## Computed minimum direct gaps for a set of crystals that contain yttrium

Below we give the minimum direct gaps for 9 crystals that contain yttrium, as calculated with revTPSS in VASP. We relax all crystal structures with r2SCAN before these calculations. We obtain the mean atomic mass from the chemical formula, not from the calculations.

```
crystal	structure	minimum direct gap (eV)	mean atomic mass (u)
KYHf2O6	P4/mmm	3.51	58.1
YScIn2N4	Cm	1.22	52.4
Y2BeP2S	P-6m2	1.43	46.8
Y2O3	P4_2/mcm	0.59	45.2
Y2O3	Ia-3	4.18	45.2
YOF	P4/nmm	5.34	41.3
YScGa2O6	P-3m1	3.06	36.9
YVO4	I4_1/amd	3.08	34.0
YAl5N6	P-3m1	1.18	25.7
```

We find no clear trend linking the minimum direct gap to the mean atomic mass across these crystals. The 6 crystals that contain oxygen have a mean minimum direct gap of 3.29 eV, and the remaining ones a mean minimum direct gap of 1.28 eV. The minimum direct gap ranges from 0.59 eV for Y2O3 (P4_2/mcm) to 5.34 eV for YOF.